## Density and volume per atom across crystals of four elements

Table entries give the density and volume per atom for 10 crystals of four elements. These values come from MACE-MPA-0 calculations carried out in MACE 0.3.16. The mean atomic mass requires no calculation of the crystal. It is fixed by the composition.

| crystal | structure | mean atomic mass (u) | density (g/cm³) | volume per atom (Å³) |
|---|---|---|---|---|
| NaLi3Cu4O4 | Imm2 | 30 | 3.83 | 13.08 |
| Si4Ge4SnC | R3m | 53 | 4.28 | 20.72 |
| ScMn2CuS4 | P4/mmm | 43 | 4.38 | 16.42 |
| Si2Sn2SO7 | Cm | 36 | 4.53 | 13.36 |
| NbAlCN | P3m1 | 36 | 4.71 | 12.85 |
| HfTi2SiO8 | C222 | 36 | 5.16 | 11.54 |
| La2MnNiO6 | Fm-3m | 49 | 6.79 | 11.92 |
| CrCoNi2B4 | Pm | 34 | 7.02 | 8.03 |
| LuHf2NbO8 | Cmm2 | 63 | 8.08 | 12.90 |
| Co3Ni3WMo | P3m1 | 79 | 11.17 | 11.75 |

The volume per atom ranges from 8.03 Å³ for CrCoNi2B4 to 20.72 Å³ for Si4Ge4SnC. Where the volume per atom is larger, the density is mostly lower.

The tendency does not hold for LuHf2NbO8 and HfTi2SiO8: LuHf2NbO8 has the larger volume per atom, 12.90 Å³ against 11.54 Å³, but a higher density, 8.08 g/cm³ against 5.16 g/cm³. The density of LuHf2NbO8 exceeds that of HfTi2SiO8 despite its larger volume per atom. The explanation lies in the mean atomic mass. For LuHf2NbO8 it is 63 u, and for HfTi2SiO8 it is 36 u. Density is this mass divided by the volume per atom, so the heavier atoms of LuHf2NbO8 account for the difference. A mean volume per atom of 10.57 Å³ is found for the 3 crystals that contain nickel. The rest of the table gives a mean of 14.41 Å³. La2MnNiO6 and Co3Ni3WMo have nearly the same volume per atom, at 11.92 Å³ and 11.75 Å³. Their densities, however, differ clearly: 6.79 g/cm³ and 11.17 g/cm³.